Using MACE-MPA-0 in MACE, we computed the surface energy and mean nearest-neighbour distance of 10 films with (010) faces that contain germanium. The table summarizes what came out.

```json
[
  {"crystal": "MoSiGe(010)", "crystal structure": "Cmmm", "film": "16.2 Å", "surface energy (J/m²)": 1.682, "mean nearest-neighbour distance (Å)": 2.614},
  {"crystal": "Ti2SiGe(010)", "crystal structure": "C2/m", "film": "9.1 Å", "surface energy (J/m²)": 1.680, "mean nearest-neighbour distance (Å)": 2.611},
  {"crystal": "WSiGe(010)", "crystal structure": "Fmm2", "film": "14.0 Å", "surface energy (J/m²)": 1.471, "mean nearest-neighbour distance (Å)": 2.585},
  {"crystal": "PdPt5Ge3(010)", "crystal structure": "Amm2", "film": "17.3 Å", "surface energy (J/m²)": 1.218, "mean nearest-neighbour distance (Å)": 2.504},
  {"crystal": "NiPtGe2(010)", "crystal structure": "P2_1/m", "film": "3.6 Å", "surface energy (J/m²)": 0.897, "mean nearest-neighbour distance (Å)": 2.414},
  {"crystal": "Ni2SiGe(010)", "crystal structure": "Pmn2_1", "film": "16.0 Å", "surface energy (J/m²)": 1.489, "mean nearest-neighbour distance (Å)": 2.328},
  {"crystal": "Si6GeC(010)", "crystal structure": "Cm", "film": "5.5 Å", "surface energy (J/m²)": 1.046, "mean nearest-neighbour distance (Å)": 2.100},
  {"crystal": "TiGeO4(010)", "crystal structure": "Cmmm", "film": "16.3 Å", "surface energy (J/m²)": 0.820, "mean nearest-neighbour distance (Å)": 1.895},
  {"crystal": "VGeO4(010)", "crystal structure": "Cmmm", "film": "6.4 Å", "surface energy (J/m²)": 0.430, "mean nearest-neighbour distance (Å)": 1.847},
  {"crystal": "Ge2N2O(010)", "crystal structure": "Cmc2_1", "film": "5.8 Å", "surface energy (J/m²)": 1.411, "mean nearest-neighbour distance (Å)": 1.772}
]
```

The surface energy spans a range from 0.430 J/m² for VGeO4(010) up to 1.682 J/m² for MoSiGe(010). Sorting by mean nearest-neighbour distance and by surface energy gives broadly similar orders, since crystals with a larger mean nearest-neighbour distance tend to have a higher surface energy. When NiPtGe2(010) and Ge2N2O(010) are compared, the tendency is reversed: NiPtGe2(010) has the larger mean nearest-neighbour distance, 2.414 Å against 1.772 Å, yet its surface energy is lower, 0.897 J/m² against 1.411 J/m².